## Calculated density of states near the Fermi level and distance to the site's neighbours for point defects in crystals that contain indium

For 10 point defects in crystals that contain indium, density of states near the Fermi level and distance to the site's neighbours were calculated with HSE06 in the unnamed plane-wave code, and the table gives the results.

```
crystal	crystal structure	defect	DOS within 0.4 eV of the Fermi level (states/eV per atom)	mean distance to neighbours (Å)
In7Pd3	Im-3m	Ni-doped, cell of 40 atoms	0.19	2.732
Hf4InN3	P6_3/mmc	P-doped, cell of 48 atoms	0.20	2.399
Zr2InN	P6_3/mmc	12.5% P	0.34	2.432
In2Pt	antifluorite	6.25% Ga	0.37	2.686
ScInPdPt	F-43m	Cd-doped, cell of 32 atoms	0.39	2.853
Zr3InN2	P6_3/mmc	C-doped, cell of 36 atoms	0.39	2.280
In	I4/mmm	12.5% Gd	0.43	3.329
InPt7	Fm-3m	Ge-doped, cell of 32 atoms	0.79	2.770
Zr6In2Co	P-62m	25% Mg	0.85	3.129
Sc9ZrIn2	P4/mmm	5.56% Hf	0.91	3.179
```

Of all entries, Sc9ZrIn2 with 5.56% Hf has the highest density of states near the Fermi level (0.91 states/eV per atom) and Ni-doped In7Pd3 the lowest (0.19 states/eV per atom). Density of states near the Fermi level and distance to the site's neighbours tend to rise together in this table. The tendency fails for C-doped Zr3InN2 and Ni-doped In7Pd3: density of states near the Fermi level 0.39 states/eV per atom against 0.19 states/eV per atom, distance to the site's neighbours 2.280 Å against 2.732 Å. The crystal with the higher density of states near the Fermi level, C-doped Zr3InN2, has the smaller distance to the site's neighbours. Averaged over the 3 crystals that contain nitrogen, the density of states near the Fermi level is 0.31 states/eV per atom, against 0.56 states/eV per atom for the rest.